### Computed outward shift of the neighbours and density of states near the Fermi level for point defects in crystals that contain tantalum

The following table summarizes the outward shift of the neighbours and density of states near the Fermi level calculated for 9 point defects in crystals that contain tantalum, where every calculation used PBE in VASP 6.6.1.

```
crystal    crystal structure                                              defect  mean outward shift of neighbours (Å)  DOS within 0.4 eV of the Fermi level (states/eV per atom)
Ta2NbN3               Pmc2_1   Nb-on-Ta antisite (3-fold site), cell of 24 atoms                                 0.007                                                        0.1
Zr2TaNbN4              P-6m2                 Ta-on-Nb antisite, cell of 32 atoms                                -0.013                                                        0.4
TaWAs4                    Cm                  As-on-W antisite, cell of 36 atoms                                 0.085                                                        0.3
TaW                CsCl type                  Ta-on-W antisite, cell of 32 atoms                                 0.027                                                        0.8
Ti3TaN4                P-3m1   Ta-on-Ti antisite (site 1 of 2), cell of 32 atoms                                 0.003                                                        0.6
ZrTaB2                  R-3m                        Ta vacancy, cell of 27 atoms                                -0.110                                                        0.4
Ta4Zn5                I4/mmm  Ta-on-Zn antisite (14-fold site), cell of 27 atoms                                 0.009                                                        0.5
Ta2Si                 I4/mcm                        Si vacancy, cell of 23 atoms                                -0.065                                                        0.7
TaAl3                 I4/mmm   Ta-on-Al antisite (site 2 of 2), cell of 36 atoms                                -0.003                                                        0.3
```

Comparing the density of states near the Fermi level with the outward shift of the neighbours, we find no clear trend in this table. The highest density of states near the Fermi level in the table is found for the Ta-on-W antisite in TaW, at 0.8 states/eV per atom, and the lowest for the Nb-on-Ta antisite in Ta2NbN3, at 0.1 states/eV per atom.